### The effective electron mass, effective hole mass and band gap of crystals that contain lead from calculations

We use Quantum ESPRESSO with LDA to calculate the effective electron mass, effective hole mass and band gap of 6 crystals that contain lead. The table shows the results. We first relax all structures with rev-vdW-DF2 and then carry out the calculations on them.

| crystal | electron mass (mₑ) | hole mass (mₑ) | band gap (eV) |
|---|---|---|---|
| VPb3PO8 (R3m) | 1.10 | 1.78 | 3.025 |
| CaPbCl4 (P4/nmm) | 0.63 | 1.79 | 2.948 |
| SnPb2I6 (P3m1) | 0.32 | 0.96 | 1.829 |
| MgPbI4 (R-3m) | 0.66 | 0.92 | 1.371 |
| GePbO2 (P4/nmm) | 0.37 | 1.26 | 1.201 |
| Sr2Pb2SO3 (Fmm2) | 0.32 | 0.30 | 0.585 |

The band gap and the effective hole mass mostly rise together: a larger band gap usually comes with a larger effective hole mass. Compared with CaPbCl4, VPb3PO8 goes against the trend. It has a larger band gap, 3.025 eV instead of 2.948 eV, and still its effective hole mass of 1.78 mₑ is smaller than the 1.79 mₑ of CaPbCl4. VPb3PO8 has the largest band gap in the table (3.025 eV), and Sr2Pb2SO3 has the smallest band gap (0.585 eV).